## Results for point defects in crystals that contain oxygen: gap between filled and empty levels and maximum atomic spin moment

The table below lists the gap between filled and empty levels and maximum atomic spin moment of 14 point defects in crystals that contain oxygen. I calculated all values with mBJ in VASP. The geometries come from a prior relaxation with PBE.

| crystal | crystal structure | defect | gap between filled and empty levels (eV) | max. spin moment of an atom (μB) |
|---|---|---|---|---|
| SiGeO4 | C222_1 | 12.5% N | 4.97 | 0.61 |
| Si2GeO6 | C2 | 16.7% N | 4.54 | 0.62 |
| LuTaSi2O8 | I-4 | Si vacancy (site 1 of 2), cell of 23 atoms | 3.37 | 0.76 |
| MgGeO3 | C2/c | 25% Li | 1.83 | 0.48 |
| NaTeH6O6F | R3 | H interstitial, cell of 31 atoms | 1.58 | 0.22 |
| Zr3HfO8 | Amm2 | Nb-doped, cell of 24 atoms | 1.06 | 0.90 |
| MgO | Pm-3n | H interstitial, cell of 25 atoms | 0.62 | 0.02 |
| TiMoBi2O8 | C2 | Ti-on-Bi antisite (site 2 of 2), cell of 24 atoms | 0.47 | 0.74 |
| Mg2TiSiO6 | Cm | Mg vacancy (6-fold site), cell of 29 atoms | 0.17 | 0.66 |
| Li2TaNbO6 | R3 | F interstitial, cell of 41 atoms | 0.00 | 0.18 |
| Li16Nb2N8O | R-3 | C-doped, cell of 27 atoms | 0.00 | 0.41 |
| AlFe2BiO6 | R3 | Pb-doped, cell of 40 atoms | 0.00 | 4.04 |
| LuScB2O6 | R-3 | Ca-doped, cell of 40 atoms | 0.00 | 0.09 |
| MgNi2O4 | I4_1/a | Ga-doped, cell of 28 atoms | 0.00 | 1.26 |

No clear tendency links the maximum atomic spin moment to the gap between filled and empty levels among these crystals. The 3 crystals that contain germanium have a mean gap between filled and empty levels of 3.78 eV. For the others the mean is 0.66 eV.